Calculated substitution energy, distance to the site's neighbours and change in volume per atom of manganese-doped crystals that contain sulfur

Take 9 manganese-doped crystals that contain sulfur. Their substitution energy, distance to the site's neighbours and change in volume per atom, as listed below, were obtained from PET-OMat-S calculations in UPET.

```
crystal   crystal structure                                                              defect  substitution energy (eV)  mean distance to neighbours (Å)  change in volume (%)
Na3AuS2                R-3c                                          Mn-doped, cell of 24 atoms                      1.32                            2.211                   0.4
CuS2                   Pa-3                                          Mn-doped, cell of 24 atoms                     −1.40                            2.296                  −1.8
V2AuPdS4              P-3m1                                          Mn-doped, cell of 32 atoms                      1.32                            2.300                  −1.0
NiCuS2                 P3m1                                          Mn-doped, cell of 36 atoms                     −0.36                            2.301                   0.7
CuInS2                I-42d                                          Mn-doped, cell of 32 atoms                      0.09                            2.405                   1.4
CoSbS                Pmn2_1                                          Mn-doped, cell of 24 atoms                      0.34                            2.449                   0.8
ZnCdHgS3               P3m1  Mn-doped, +2% biaxial strain in the (0001) plane, cell of 24 atoms                      0.30                            2.486                   0.1
Ga3SbS4              I4/mmm                                          Mn-doped, cell of 32 atoms                     −1.08                            2.586                  −2.6
MgS               NiAs type                                          Mn-doped, cell of 36 atoms                      1.84                            2.611                  −0.1
```

Mn-doped MgS has the highest substitution energy here, 1.84 eV. Mn-doped CuS2 has the lowest, −1.40 eV. Put the change in volume per atom next to the substitution energy. No clear pattern shows up in this set. 3 of the crystals contain copper. Their average substitution energy comes to −0.56 eV. The other crystals average 0.67 eV. We treat the defects as neutral. Each energy assumes the atoms come from or go to the pure elements.